# Data for crystals that contain titanium: calculated Fermi velocity, formation energy and volume per atom

We calculated the Fermi velocity, formation energy and volume per atom of 13 crystals that contain titanium with PBE. The calculations were run in GPAW 26.7.0, and the results are collected in the table below.

```json
[
  {"crystal": "Ti2CN", "structure": "R-3m", "mean Fermi velocity (×10⁵ m/s)": 5.9, "formation energy (eV/atom)": -1.323, "volume per atom (Å³)": 9.9},
  {"crystal": "TiRuSi2", "structure": "P4/mmm", "mean Fermi velocity (×10⁵ m/s)": 4.4, "formation energy (eV/atom)": -0.435, "volume per atom (Å³)": 13.7},
  {"crystal": "Ti2AlGa", "structure": "P4/mmm", "mean Fermi velocity (×10⁵ m/s)": 3.5, "formation energy (eV/atom)": -0.433, "volume per atom (Å³)": 16.0},
  {"crystal": "TiNbAl2", "structure": "I4/mmm", "mean Fermi velocity (×10⁵ m/s)": 3.9, "formation energy (eV/atom)": -0.385, "volume per atom (Å³)": 16.5},
  {"crystal": "TiNbGe2", "structure": "Pmm2", "mean Fermi velocity (×10⁵ m/s)": 5.2, "formation energy (eV/atom)": -0.352, "volume per atom (Å³)": 16.7},
  {"crystal": "TiAlCoAg", "structure": "P4mm", "mean Fermi velocity (×10⁵ m/s)": 2.9, "formation energy (eV/atom)": -0.282, "volume per atom (Å³)": 14.7},
  {"crystal": "TiVGe2", "structure": "Cmmm", "mean Fermi velocity (×10⁵ m/s)": 3.0, "formation energy (eV/atom)": -0.271, "volume per atom (Å³)": 15.4},
  {"crystal": "TiVGe2", "structure": "R-3m", "mean Fermi velocity (×10⁵ m/s)": 2.5, "formation energy (eV/atom)": -0.193, "volume per atom (Å³)": 16.6},
  {"crystal": "TiCu2Au", "structure": "F-43m", "mean Fermi velocity (×10⁵ m/s)": 3.2, "formation energy (eV/atom)": -0.161, "volume per atom (Å³)": 14.7},
  {"crystal": "TiAl2Co", "structure": "P3m1", "mean Fermi velocity (×10⁵ m/s)": 1.8, "formation energy (eV/atom)": -0.153, "volume per atom (Å³)": 14.7},
  {"crystal": "TiNbMo", "structure": "I4mm", "mean Fermi velocity (×10⁵ m/s)": 3.1, "formation energy (eV/atom)": -0.060, "volume per atom (Å³)": 16.8},
  {"crystal": "TiAlCoMo", "structure": "F-43m", "mean Fermi velocity (×10⁵ m/s)": 2.4, "formation energy (eV/atom)": -0.034, "volume per atom (Å³)": 14.5},
  {"crystal": "TiTaW2", "structure": "Cmm2", "mean Fermi velocity (×10⁵ m/s)": 3.4, "formation energy (eV/atom)": 0.008, "volume per atom (Å³)": 16.8}
]
```

The formation energy and the Fermi velocity tend to run in opposite directions here. Where the formation energy is higher, the Fermi velocity is mostly lower. TiTaW2 and TiVGe2 (R-3m) show an exception. The formation energy is higher for TiTaW2 (0.008 eV/atom, against -0.193 eV/atom for TiVGe2 (R-3m)), yet the Fermi velocity of TiTaW2 is higher: 3.4 ×10⁵ m/s against 2.5 ×10⁵ m/s. Of the crystals listed, 3 contain cobalt. Their mean Fermi velocity is 2.4 ×10⁵ m/s, while that of the others is 3.8 ×10⁵ m/s.

Volumes from PBE are usually a little larger than measured ones, which makes the densities slightly too low.